### Films with (11-20) faces, with computed band gap and electron affinity

The table below lists the band gap and electron affinity of 13 films with (11-20) faces, as calculated with LAK in VASP 6.6.1. All structures used here had been relaxed beforehand, with r2SCAN.

| crystal | crystal structure | film | band gap (eV) | electron affinity (eV) |
|---|---|---|---|---|
| CdS(11-20) | wurtzite | 6.2 Å | 2.557 | 3.9 |
| GeTe(11-20) | R3m | 10.4 Å | 0.776 | 4.0 |
| AlIn2Sb3(11-20) | P3m1 | 9.1 Å | 1.123 | 3.7 |
| Al2PN(11-20) | R3m | 3.5 Å | 3.231 | 2.9 |
| HgCdTe2(11-20) | P3m1 | 4.6 Å | 2.106 | 3.4 |
| PbS(11-20) | P6_3mc | 8.2 Å | 1.615 | 3.2 |
| Sn2TeSe(11-20) | R-3m | 8.7 Å | 0.961 | 3.6 |
| RbYS2(11-20) | R-3m | 6.1 Å | 2.237 | 2.1 |
| RbAsF6(11-20) | R-3 | 3.8 Å | 6.952 | 2.8 |
| NaInSe2(11-20) | R-3m | 7.9 Å | 2.519 | 3.2 |
| Al2GaIn2P5(11-20) | R3m | 8.0 Å | 1.976 | 3.9 |
| Si3Sn(11-20) | P3m1 | 8.0 Å, H-capped | 1.976 | 3.0 |
| Cs3BrCl2(11-20) | P-3m1 | 9.9 Å | 4.428 | 1.2 |

- Crystals with a larger band gap are generally found to have a smaller electron affinity, although the trend is not followed in every case.
- Exceptions do occur. For CdS(11-20), a band gap of 2.557 eV is found together with an electron affinity of 3.9 eV, and for PbS(11-20), a band gap of 1.615 eV together with an electron affinity of 3.2 eV. Thus CdS(11-20) has the larger band gap, but its electron affinity is larger.
- The same is observed for Al2GaIn2P5(11-20) relative to Sn2TeSe(11-20): with 1.976 eV against 0.961 eV, the band gap of Al2GaIn2P5(11-20) is larger, and yet its electron affinity is larger, at 3.9 eV compared with 3.6 eV.
- Averaged over the 3 crystals that contain tellurium, the band gap comes to 1.281 eV, against 2.861 eV for the crystals that do not.